Crystals of four elements compared by volume per atom, density and density of states near the Fermi level

Calculations with PBE in VASP give the volume per atom, density and density of states near the Fermi level shown here. The set holds 12 crystals of four elements. One column is different. The mean atomic mass comes from the formula, not from the calculations.

| crystal | structure | volume per atom (Å³) | mean atomic mass (u) | density (g/cm³) | DOS within 0.2 eV of the Fermi level (states/eV per atom) |
|---|---|---|---|---|---|
| MgAlNi6C2 | P4/mmm | 10.94 | 43 | 6.5 | 0.55 |
| BaAl2SnO6 | P4/mmm | 11.05 | 41 | 6.1 | 0.24 |
| Hf2NbC2N | P3m1 | 11.89 | 81 | 11.4 | 0.27 |
| Co2PdRuGe4 | Pm | 14.58 | 77 | 8.8 | 0.40 |
| NiPd5SiGe2 | Pm | 14.80 | 85 | 9.5 | 0.25 |
| Ni2PdPtGe4 | Pm | 15.34 | 89 | 9.6 | 0.31 |
| Hf2CoPd2Si4 | Imm2 | 16.98 | 82 | 8.1 | 0.52 |
| LaAlNiSb | Pmn2_1 | 22.57 | 87 | 6.4 | 0.73 |
| SrZrGaSb | Amm2 | 27.62 | 93 | 5.6 | 0.65 |
| La2AlPtPb2 | Imm2 | 28.07 | 152 | 9.0 | 0.67 |
| LuYBiSb | R3m | 29.98 | 149 | 8.2 | 0.15 |
| Sr2GaIn2Pb | P3m1 | 31.64 | 114 | 6.0 | 0.55 |

Look at volume per atom and mean atomic mass side by side. A larger volume per atom usually comes with a higher mean atomic mass. Sr2GaIn2Pb goes against this. Its volume per atom is larger than that of La2AlPtPb2, 31.64 Å³ against 28.07 Å³. Yet its mean atomic mass is lower: 114 u against 152 u. By volume per atom, SrZrGaSb and La2AlPtPb2 are almost equal (27.62 Å³ and 28.07 Å³). By mean atomic mass, they are not: 93 u against 152 u. Group the crystals by whether they contain antimony. There are 3 that do, with a mean volume per atom of 26.72 Å³. The others have a mean of 17.25 Å³. Of all the crystals here, Sr2GaIn2Pb has the largest volume per atom. Its value is 31.64 Å³. The smallest volume per atom is that of MgAlNi6C2, 10.94 Å³. Keep in mind one limit. These calculations cannot tell whether every crystal here can be made. Some of them exist only on paper.